# Table of work function, surface energy and density of states near the Fermi level for films with (100) faces

For each of 11 films with (100) faces, the table gives work function, surface energy and density of states near the Fermi level. The values come from calculations with LDA, carried out in VASP.

| crystal | crystal structure | film | work function (eV) | surface energy (J/m²) | DOS within 0.2 eV of the Fermi level (states/eV per atom) |
|---|---|---|---|---|---|
| CuH2(100) | rutile | 12.5 Å | 5.345 | 0.264 | 0.144 |
| Au(100) | I4/mmm | 8.5 Å | 5.291 | 1.502 | 0.305 |
| Ca2CuCl2O2(100) | I4/mmm | 7.6 Å | 5.257 | 0.936 | 0.321 |
| TiCoNiSi6(100) | I4mm | 7.2 Å | 4.935 | 1.730 | 0.427 |
| Ni2SiGe(100) | P2_1 | 9.1 Å | 4.856 | 0.818 | 0.359 |
| MoSiGe(100) | Pmn2_1 | 10.1 Å | 4.839 | 2.342 | 0.251 |
| HfAl3(100) | I4/mmm | 7.9 Å | 4.489 | 1.938 | 0.510 |
| TiAg(100) | P4/nmm | 8.5 Å | 3.996 | 1.971 | 0.836 |
| YAg2(100) | I4/mmm | 3.6 Å | 3.647 | 1.503 | 0.880 |
| HfTi5N6(100) | C2/m | 9.0 Å | 3.533 | 3.156 | 0.354 |
| HfSi(100) | Pnma | 10.2 Å | 3.098 | 2.815 | 0.493 |

A higher density of states near the Fermi level mostly goes with a smaller work function in this set. Against the trend, HfAl3(100), although its density of states near the Fermi level (0.510 states/eV per atom) is higher than that of HfTi5N6(100) (0.354 states/eV per atom), has a work function of 4.489 eV, which is larger than the 3.533 eV of HfTi5N6(100). Across the table, the density of states near the Fermi level ranges from 0.144 states/eV per atom for CuH2(100) to 0.880 states/eV per atom for YAg2(100).